### Calculated net spin moments per atom of crystals of four elements

We calculated the net spin moments per atom of 13 crystals of four elements with r2SCAN, using VASP, and collect the results in the table below. All calculations were performed on structures that had previously been relaxed with PBE+U. Unlike the other columns, the mean atomic mass does not result from the calculations and is obtained from the formula alone.

| crystal | structure | net moment per atom (μB) | mean atomic mass (u) |
|---|---|---|---|
| VCd3Fe3O8 | C2/m | 0.19 | 46 |
| CsKCrF5 | Cmcm | 0.38 | 40 |
| VCdGeO5 | C2/c | 0.12 | 39 |
| Ti3TlNi4O12 | R-3 | 0.35 | 39 |
| Ga2InCo3O9 | Cmcm | 0.00 | 38 |
| Na2La2V3O10 | I4/mmm | 0.18 | 37 |
| V2AgPdF11 | P-1 | 0.27 | 35 |
| BaLiMnF6 | Cc | 0.44 | 35 |
| MgV3CdO8 | P6_3mc | 0.23 | 32 |
| VMnCrO4 | C2/c | 0.00 | 32 |
| NaNbCrO5 | C2/c | 0.25 | 31 |
| ScMnBO4 | Pmc2_1 | 0.00 | 25 |
| CaMnSi3O8 | Pc | 0.39 | 24 |

A mean net spin moment per atom of 0.36 μB is found for the 3 crystals that contain fluorine, and one of 0.17 μB for all others. We find no evident connection between the net spin moment per atom and the mean atomic mass for this set of crystals.